In this experiment the band gap, electron affinity and mean nearest-neighbour distance of 7 films that contain beryllium were computed with r2SCAN, and VASP was used for all runs. The table collects the results.

```
crystal          crystal structure    film  band gap (eV)  electron affinity (eV)  mean nearest-neighbour distance (Å)
BeSiAs2(110)                 I-42d  11.3 Å          0.693                    4.75                                2.263
BeS(110)               zinc blende  20.7 Å          3.347                    3.38                                2.087
CaBe2As2(11-20)              P-3m1   5.8 Å          1.122                    3.23                                2.366
MgBeSe2(11-20)                P3m1   5.8 Å          3.277                    2.80                                2.268
BeSe(110)              zinc blende   3.6 Å          4.037                    2.60                                2.130
BeF2(0001)                  P3_121   5.2 Å          8.228                    1.85                                1.469
BeO(100)                  P4_2/mnm  11.5 Å          6.494                    0.68                                1.579
```

As a rule, where the mean nearest-neighbour distance is larger, the band gap is smaller. The mean nearest-neighbour distance of CaBe2As2(11-20) is larger than that of BeSiAs2(110), 2.366 Å compared with 2.263 Å, and still its band gap is larger: 1.122 eV for CaBe2As2(11-20), 0.693 eV for BeSiAs2(110). The mean nearest-neighbour distance spans from 1.469 Å for BeF2(0001) to 2.366 Å for CaBe2As2(11-20).